Point defects in crystals that contain niobium: maximum gap near the Fermi level and maximum atomic spin moment

Below are maximum gap near the Fermi level and maximum atomic spin moment of 12 point defects in crystals that contain niobium. We calculated them with CP2K at the PBEsol level.

| crystal | crystal structure | defect | max. gap near the Fermi level (eV) | max. spin moment of an atom (μB) |
|---|---|---|---|---|
| NbCu3S4 | P-43m | Co-doped, cell of 32 atoms | 0.740 | 1.7 |
| KNbO3 | R3m | Ir-doped, cell of 45 atoms | 1.140 | 1.0 |
| YNbO4 | P2/c | Nb vacancy, cell of 23 atoms | 2.079 | 1.0 |
| LiNbF6 | R-3 | 16.7% O | 3.135 | 0.9 |
| TaNbO5 | Pmm2 | 5% N | 0.244 | 0.9 |
| ScNbGe2O8 | I-4 | Ge vacancy (site 1 of 2), cell of 23 atoms | 1.925 | 0.7 |
| NaLiNb2O6 | R3 | Hg-doped, cell of 40 atoms | 2.431 | 0.7 |
| NbBiO4 | Pnna | Ge-doped, cell of 48 atoms | 1.021 | 0.6 |
| YScNb2O8 | P2 | Nb interstitial, cell of 25 atoms | 1.849 | 0.5 |
| TaNbAl2N4O2 | P1 | N vacancy (site 1 of 4), cell of 29 atoms | 1.506 | 0.4 |
| Li2NbSbO6 | R-3 | Li vacancy, cell of 39 atoms | 2.797 | 0.1 |
| K2TaNbO6 | P4/mmm | O vacancy (next to 2 Nb), cell of 29 atoms | 1.826 | 0.0 |

The maximum gap near the Fermi level ranges from 0.244 eV for TaNbO5 with 5% N to 3.135 eV for LiNbF6 with 16.7% O. The table shows no clear link between maximum atomic spin moment and maximum gap near the Fermi level. The mean maximum gap near the Fermi level is 2.788 eV for the 3 crystals that contain lithium. It is 1.370 eV for all other entries.